## Linear thermal expansion coefficient at 300 K and formation energy of crystals with the antifluorite structure

Below, 9 crystals with the antifluorite structure with their linear thermal expansion coefficient at 300 K and formation energy, each value calculated at the PBEsol level in VASP.

| crystal | linear thermal expansion at 300 K (×10⁻⁶/K) | formation energy (eV/atom) |
|---|---|---|
| Rb2Se | 28 | -1.0573 |
| Rb2S | 28 | -1.0345 |
| Rb2Te | 28 | -0.9862 |
| Pd2Si | 9 | -0.6612 |
| Ca2Ge | 15 | -0.6116 |
| Al2Au | 10 | -0.4623 |
| In2Pd | 13 | -0.4069 |
| Ru2P | 7 | -0.3328 |
| Mg2Si | 14 | -0.1584 |

There is an inverse tendency between linear thermal expansion coefficient at 300 K and formation energy. Where the linear thermal expansion coefficient at 300 K is larger, the formation energy is mostly lower. Compare Mg2Si with Pd2Si: linear thermal expansion coefficient at 300 K 14 ×10⁻⁶/K against 9 ×10⁻⁶/K, so Mg2Si has the larger linear thermal expansion coefficient at 300 K. Its formation energy, -0.1584 eV/atom, is still higher than the -0.6612 eV/atom of Pd2Si.